## The formation energy and density of crystals that contain hafnium

We calculated the formation energy and density of 11 crystals that contain hafnium using PBEsol as implemented in GPAW. The table below collects the values. The average atomic mass came from the formula alone, not from the calculations.

```
crystal,mean atomic mass (u),formation energy (eV/atom),density (g/cm³)
HfSiO4 (P6_3mc),45,-2.985,3.2
Zr3HfS8 (Pm),59,-1.604,5.0
MgHfTiO5 (C2/m),41,-3.165,5.6
Zr2HfTiO8 (Amm2),45,-3.367,6.9
SrHfZn6Ge3 (P-6),80,-0.240,7.6
HfCo6Si6 (P6/mmm),54,-0.662,7.6
Hf2Ti2Si3Ge (Pm),76,-0.795,7.9
HfTi2WSi4 (Pm),71,-0.636,7.9
Hf3TaC4 (Pm-3m),96,-0.933,13.3
Hf3CN2 (C2/m),96,-1.643,13.6
HfTa2CN2 (P3m1),97,-1.156,14.6
```

No crystal in the table exceeded the density of HfTa2CN2, which came to 14.6 g/cm³, and none fell below the 3.2 g/cm³ of HfSiO4. Broadly, the crystals with the higher mean atomic masses were also those with the higher densities.

Not every pair followed this tendency. Zr3HfS8 had the higher mean atomic mass (59 u against 45 u for Zr2HfTiO8), yet its density was lower: 5.0 g/cm³ against 6.9 g/cm³. Although the atoms of Zr3HfS8 were heavier, it was the less dense of the two. They occupied 19.625 Å³ each, compared with 10.696 Å³ in Zr2HfTiO8, and density is mean atomic mass over volume per atom. Among the 3 crystals that contain carbon, the density averaged 13.8 g/cm³, against 6.5 g/cm³ among the rest.